# A table of density of states near the Fermi level and Fermi velocity for crystals of two elements

For 14 crystals of two elements, the density of states near the Fermi level and Fermi velocity were calculated with AM05+SOC. The calculations were done in Elk. The table shows the results. These calculations start from structures that had already been relaxed with PBE. The mean atomic mass column was not calculated. It comes from the formula of each crystal.

```
crystal           DOS within 0.2 eV of the Fermi level (states/eV per atom)  mean Fermi velocity (×10⁵ m/s)  mean atomic mass (u)
ZnPd (P4/mmm)                                                           0.2                           11.09                  85.9
TiRu (CsCl type)                                                        0.3                            7.05                  74.5
NiSi2 (fluorite)                                                        0.3                            6.77                  38.3
CoSi2 (fluorite)                                                        0.4                            7.33                  38.4
WN (WC type)                                                            0.5                            6.49                  98.9
FePd (P4/mmm)                                                           0.7                            4.25                  81.1
RuSi2 (fluorite)                                                        0.8                            5.47                  52.4
AlRu (CsCl type)                                                        0.8                            5.42                  64.0
CoPd (P4/mmm)                                                           1.4                            2.73                  82.7
TaRu (CsCl type)                                                        1.5                            3.22                 141.0
NbRu (CsCl type)                                                        1.6                            3.26                  97.0
NdS (rock salt)                                                         4.7                            0.56                  88.2
NdSe (rock salt)                                                        4.8                            0.51                 111.6
NdTe (rock salt)                                                        4.9                            0.48                 135.9
```

Most crystals with a higher Fermi velocity show a lower density of states near the Fermi level. This does not have to hold for every pair. One exception can be seen when NbRu is compared with CoPd. NbRu has the higher Fermi velocity, 3.26 ×10⁵ m/s against 2.73 ×10⁵ m/s. But its density of states near the Fermi level is higher, 1.6 states/eV per atom against 1.4 states/eV per atom. The crystals NdS 0.56 ×10⁵ m/s, NdSe 0.51 ×10⁵ m/s, NdTe 0.48 ×10⁵ m/s differ in only one element. This element moves down the group, and the Fermi velocity decreases each time.